Crystals that contain barium: computed density, volume per atom and minimum direct gap

For 9 crystals that contain barium, density, volume per atom and minimum direct gap were calculated with PBEsol in VASP 6.6.1. The table sums up what came out. Keep in mind that the mean atomic mass is taken from the formula rather than calculated. As usual with this kind of calculation, it is not clear that every crystal here can be made. Some exist only on paper.

<table>
<tr><th>crystal</th><th>structure</th><th>density (g/cm³)</th><th>volume per atom (Å³)</th><th>minimum direct gap (eV)</th><th>mean atomic mass (u)</th></tr>
<tr><td>Ba2Nb2O7</td><td>Cmc2_1</td><td>5.9</td><td>14.53</td><td>2.674</td><td>52.0</td></tr>
<tr><td>BaCa2S3</td><td>P-3m1</td><td>3.4</td><td>25.45</td><td>2.392</td><td>52.3</td></tr>
<tr><td>Ba2ZrS4</td><td>I4/mmm</td><td>4.3</td><td>27.23</td><td>0.612</td><td>70.6</td></tr>
<tr><td>BaGeCO</td><td>P3m1</td><td>5.7</td><td>17.26</td><td>1.138</td><td>59.5</td></tr>
<tr><td>Ba2CdS3</td><td>Pnma</td><td>4.9</td><td>27.10</td><td>2.119</td><td>80.5</td></tr>
<tr><td>Ba2SrSeO6</td><td>R-3</td><td>6.1</td><td>14.52</td><td>2.663</td><td>53.7</td></tr>
<tr><td>BaMg2N2</td><td>P-3m1</td><td>4.6</td><td>15.51</td><td>1.316</td><td>42.8</td></tr>
<tr><td>BaHfSi3O9</td><td>P-6c2</td><td>4.6</td><td>14.11</td><td>4.971</td><td>38.9</td></tr>
<tr><td>BaCaZrSnO6</td><td>F-43m</td><td>5.8</td><td>13.93</td><td>3.934</td><td>48.3</td></tr>
</table>

Of all the crystals listed, Ba2ZrS4 has the largest volume per atom (27.23 Å³) and BaCaZrSnO6 the smallest (13.93 Å³). Sorting by minimum direct gap mostly sorts by volume per atom in reverse: crystals with a larger minimum direct gap generally show a smaller volume per atom. BaCa2S3 goes against this: its minimum direct gap is larger than that of BaMg2N2 (2.392 eV against 1.316 eV), yet its volume per atom is larger (25.45 Å³ against 15.51 Å³). For volume per atom, the mean is 26.59 Å³ across the 3 crystals that contain sulfur and 14.98 Å³ across the others.